The table lists 17 crystals of the CsCl type with their density of states near the Fermi level and mean nearest-neighbour distance. All values come from r2SCAN calculations run in GPAW.

```
crystal  DOS within 0.2 eV of the Fermi level (states/eV per atom)  mean nearest-neighbour distance (Å)
NbRu                                                         1.502                               2.7395
TiNi                                                         1.256                               2.5881
AgW                                                          1.179                               2.7694
MnRh                                                         0.825                               2.6323
ReW                                                          0.810                               2.7121
TiAu                                                         0.762                               2.8247
BaHg                                                         0.718                               3.6215
AuPd                                                         0.716                               2.7791
SnPb                                                         0.583                               3.3477
NiSn                                                         0.516                               2.7404
InPb                                                         0.492                               3.3439
SnSe                                                         0.483                               3.1728
NaCd                                                         0.424                               3.2120
FeCo                                                         0.335                               2.4626
AlCu                                                         0.292                               2.5652
CoGe                                                         0.249                               2.5091
LiAu                                                         0.222                               2.6903
```

In the table, BaHg has the largest mean nearest-neighbour distance. That value is 3.6215 Å. At the other end sits FeCo, with 2.4626 Å. Put the mean nearest-neighbour distance next to the density of states near the Fermi level. No clear pattern shows up in this set. TiNi and AlCu almost match in mean nearest-neighbour distance: 2.5881 Å against 2.5652 Å. In density of states near the Fermi level they differ clearly: 1.256 states/eV per atom against 0.292 states/eV per atom.